We used SIESTA with LDA to calculate the formation energy, density and mean nearest-neighbour distance of 10 crystals that contain molybdenum, and the table summarizes what came out. Unlike the other columns, the mean atomic mass comes straight from the chemical formula and was not calculated.

| crystal | structure | formation energy (eV/atom) | mean atomic mass (u) | density (g/cm³) | mean nearest-neighbour distance (Å) |
|---|---|---|---|---|---|
| TiMo3N4 | R-3m | −1.1700 | 49 | 8.467 | 2.109 |
| Pd2Mo | Immm | −0.1615 | 103 | 12.013 | 2.687 |
| Ir2WMoO10 | Cm | −1.7279 | 59 | 7.714 | 1.874 |
| Ni6MoSn | Pmm2 | −0.1275 | 71 | 10.119 | 2.473 |
| HfNbCo4Mo2Si4 | Pm | −0.7609 | 68 | 8.907 | 2.350 |
| CrW2MoO12 | P4 | −2.2570 | 44 | 5.958 | 1.775 |
| WMo3Te8 | Imm2 | −0.1654 | 124 | 8.444 | 2.718 |
| ReMoS4 | P-3m1 | −0.9409 | 68 | 6.877 | 2.385 |
| MoSiGe | I4mm | −0.3635 | 66 | 7.805 | 2.612 |
| TiMo3 | Immm | −0.1663 | 84 | 9.252 | 2.669 |

As a rule, though not in every case, the crystals with a larger mean nearest-neighbour distance are also those with a higher mean atomic mass. MoSiGe and HfNbCo4Mo2Si4 run against this tendency. Although the mean nearest-neighbour distance of MoSiGe is larger, 2.612 Å as against 2.350 Å, its mean atomic mass (66 u) is lower than that of HfNbCo4Mo2Si4 (68 u). At one end of the range sits WMo3Te8, whose mean nearest-neighbour distance is 2.718 Å, and at the other end sits CrW2MoO12, with 1.775 Å.